The table below lists the elastic constant C11 and bulk modulus of 9 crystals of space group I-4, all calculated with GFN1-xTB in tblite.

```
crystal    C11 (GPa)  bulk modulus (GPa)
TiSi5N8       275.53               200.0
ZrSi5N8       249.43               194.3
HfSi5N8       252.56               189.1
Si9Sn         135.40                85.9
Al4GaAs4P      99.62                65.7
Al4GaAs5       95.83                64.8
Al4GaP5       105.53                64.0
In5SbP4        85.49                63.2
Ga5As4P        93.41                58.7
```

The highest bulk modulus in the table belongs to TiSi5N8 (200.0 GPa), and the lowest to Ga5As4P (58.7 GPa). Crystals with a higher bulk modulus tend to have a higher elastic constant C11 as well, although the trend is not without exceptions.

ZrSi5N8 and HfSi5N8 run counter to this tendency. ZrSi5N8 has the higher bulk modulus of the two, 194.3 GPa against 189.1 GPa, but a lower elastic constant C11, 249.43 GPa against 252.56 GPa. The 3 crystals that contain nitrogen have a mean bulk modulus of 194.5 GPa, compared with 67.0 GPa for the others.